For 7 crystals that contain oxygen, the band gap, mean nearest-neighbour distance and density given here were computed at the rVV10 level using the unnamed code. The mean atomic mass given in the table is derived from the composition alone.

| crystal | structure | mean atomic mass (u) | band gap (eV) | mean nearest-neighbour distance (Å) | density (g/cm³) |
|---|---|---|---|---|---|
| SrCdO2 | P4/mmm | 58.0 | 0.0 | 2.4814 | 6.2 |
| TaBr3O | C2/m | 87.3 | 1.7 | 2.3714 | 5.8 |
| Cd3PbO4 | I4mm | 76.1 | 0.2 | 2.2681 | 7.3 |
| Cd3CuSn2O6 | P4mm | 61.2 | 0.0 | 2.2104 | 6.4 |
| ZnWO4 | P2/c | 52.2 | 2.8 | 1.8910 | 7.6 |
| GeO2 | I-42d | 34.9 | 3.3 | 1.7810 | 3.6 |
| NaCNO | Cm | 16.3 | 4.2 | 1.5067 | 2.0 |

The 3 crystals that contain cadmium have a mean band gap of 0.1 eV, compared with 3.0 eV for the others. The band gaps and mean nearest-neighbour distances broadly run against each other: where the band gap is larger, the mean nearest-neighbour distance is mostly smaller. One departure concerns TaBr3O and Cd3CuSn2O6. The band gap is 1.7 eV for TaBr3O and 0.0 eV for Cd3CuSn2O6, while the mean nearest-neighbour distance is 2.3714 Å and 2.2104 Å respectively, so the mean nearest-neighbour distance of TaBr3O is larger despite the larger band gap.